**Films that contain scandium: work function, band gap, mean nearest-neighbour distance and surface energy**

Quantum ESPRESSO 7.5 calculations with PBEsol provided the work function, band gap, mean nearest-neighbour distance and surface energy of the 12 films that contain scandium in the table.

| crystal | crystal structure | film | work function (eV) | band gap (eV) | mean nearest-neighbour distance (Å) | surface energy (J/m²) |
|---|---|---|---|---|---|---|
| Sc2InN3(100) | P2_1/m | 11.1 Å | 5.2 | 0.0 | 2.15 | 2.5 |
| CuScO2(10-10) | R-3m | 4.6 Å | 4.4 | 0.0 | 1.88 | 2.1 |
| ScInN2(100) | C2/m | 9.7 Å | 4.0 | 0.0 | 2.18 | 2.1 |
| ScGaInN3(11-20) | P3m1 | 7.9 Å | 4.3 | 0.0 | 2.11 | 2.1 |
| ScVSi2Ge2(010) | Amm2 | 3.6 Å | 4.2 | 0.0 | 2.50 | 1.7 |
| ScInCu2(110) | Heusler | 8.9 Å | 4.0 | 0.0 | 2.70 | 1.5 |
| ScN(001) | rock salt | 13.5 Å | 3.6 | 0.0 | 2.19 | 1.3 |
| ScAg(110) | CsCl type | 7.2 Å | 3.6 | 0.0 | 2.86 | 1.3 |
| ScCd(110) | CsCl type | 7.4 Å | 4.0 | 0.0 | 3.00 | 1.3 |
| Sc2In(11-20) | P6_3/mmc | 10.0 Å | 3.8 | 0.0 | 2.96 | 1.3 |
| Sc4CdPb(11-20) | P-6m2 | 10.0 Å | 3.8 | 0.0 | 2.95 | 1.2 |
| ScS(001) | rock salt | 10.3 Å | 2.9 | 0.0 | 2.52 | 0.6 |

Of the crystals listed, ScCd(110) has the largest mean nearest-neighbour distance (3.00 Å) and CuScO2(10-10) the smallest (1.88 Å). In general, the surface energy is lower where the mean nearest-neighbour distance is larger. ScCd(110) departs from this tendency: its mean nearest-neighbour distance is larger than that of ScS(001) (3.00 Å against 2.52 Å), yet its surface energy is higher (1.3 J/m² against 0.6 J/m²). The tendency is also not followed by ScInCu2(110) relative to ScN(001): with a larger mean nearest-neighbour distance (2.70 Å as opposed to 2.19 Å), ScInCu2(110) has a higher surface energy (1.5 J/m² as opposed to 1.3 J/m²).